Calculated maximum shift of a host atom and defect formation energy for point defects in crystals that contain mercury

For 9 point defects in crystals that contain mercury, the maximum shift of a host atom and defect formation energy given here were computed at the PET-OMat-S level using UPET 0.3.1.

| crystal | crystal structure | defect | max. shift of a host atom (Å) | defect formation energy (eV) |
|---|---|---|---|---|
| Zn2CdHgS4 | P3m1 | Zn vacancy (site 2 of 2), cell of 31 atoms | 0.205 | 3.7 |
| Mg2CdHgTe4 | Pm | Mg vacancy (site 1 of 2), cell of 31 atoms | 0.296 | 3.2 |
| MgZn2HgS4 | P3m1 | Hg vacancy, cell of 31 atoms | 0.171 | 2.2 |
| ZnCd2Hg3Te3S3 | Cm | Te-on-Hg antisite (site 1 of 2), cell of 36 atoms | 0.186 | 1.4 |
| Hg4GeSnSe8 | C2 | Hg-on-Se antisite (site 2 of 4), cell of 28 atoms | 0.536 | 1.1 |
| Mg2ZnCd4HgTe8 | Imm2 | Zn-on-Mg antisite (site 1 of 2), cell of 32 atoms | 0.100 | 0.9 |
| GaHg2PtPb2 | R-3m | Pb vacancy, cell of 23 atoms | 0.767 | 0.8 |
| HgPbS2 | R3m | Hg-on-Pb antisite, cell of 28 atoms | 0.428 | 0.8 |
| Hg4Pt | Im-3m | Pt vacancy, cell of 24 atoms | 0.140 | 0.7 |

The maximum shifts of a host atom range from 0.100 Å for the Zn-on-Mg antisite in Mg2ZnCd4HgTe8 to 0.767 Å for the Pb vacancy in GaHg2PtPb2. Within this table, knowing the maximum shift of a host atom of a crystal gives little indication of its defect formation energy. Of the crystals in the table, 4 contain zinc. Their mean maximum shift of a host atom is 0.166 Å, while that of the rest is 0.433 Å.

The defect energies are for neutral defects, with atoms exchanged with the pure elements.